This table summarises the longitudinal speed of sound and volume per atom of 9 crystals that contain arsenic. Each value comes from an r2SCAN calculation run in GPAW 26.7.0.

```
crystal      structure  longitudinal speed of sound (km/s)  volume per atom (Å³)
B2SbAs           P-4m2                               6.824                 15.79
Al2AsP           P-6m2                               6.305                 17.06
NbAs2             C2/m                               5.989                 18.20
NaTiAs          P4/nmm                               4.601                 20.98
AlGa2InAsP3         Pm                               5.819                 22.37
CdGeAs2          I-42d                               4.325                 25.21
AlIn2As3         I-4m2                               4.643                 26.39
In2AsP            P3m1                               4.518                 27.02
Sr2CaAsBr3      P4/mmm                               4.104                 33.38
```

There is a broad tendency for a larger volume per atom to go with a lower longitudinal speed of sound. Compare AlGa2InAsP3 with NaTiAs: the former has the larger volume per atom, at 22.37 Å³ against 20.98 Å³, but its longitudinal speed of sound of 5.819 km/s is higher than the 4.601 km/s of NaTiAs.